Calculated net spin moments per atom of crystals that contain magnesium

The net spin moments per atom of 6 crystals that contain magnesium have been calculated with vdW-DF-cx, using SIESTA 5.4.2. The results are collected in the following table. The structures used here had been relaxed beforehand with PBEsol. The mean atomic mass is included for reference and follows from the formula rather than from the calculations.

| crystal | net moment per atom (μB) | mean atomic mass (u) |
|---|---|---|
| Mg2Mn3AlTe8 (R-3m) | 0.831 | 90 |
| Mg2Mn3AlSe8 (R-3m) | 0.854 | 62 |
| MgMn2GaNi4 (R-3m) | 1.041 | 55 |
| La2MgMnO6 (R-3) | 0.300 | 45 |
| Mg2Mn3AlS8 (R-3m) | 0.451 | 35 |
| MgV2O4 (I4_1/amd) | 0.000 | 27 |

The net spin moment per atom ranges from 0.000 μB for MgV2O4 to 1.041 μB for MgMn2GaNi4. Where the net spin moment per atom is larger, the mean atomic mass is mostly higher too. This tendency is not followed by MgMn2GaNi4 and Mg2Mn3AlTe8. Although MgMn2GaNi4 has the larger net spin moment per atom (1.041 μB, compared with 0.831 μB for Mg2Mn3AlTe8), its mean atomic mass of 55 u is lower than the 90 u of Mg2Mn3AlTe8. When one element is replaced by heavier members of its group, the net spin moment per atom varies without a consistent direction: Mg2Mn3AlS8 0.451 μB, Mg2Mn3AlSe8 0.854 μB, Mg2Mn3AlTe8 0.831 μB.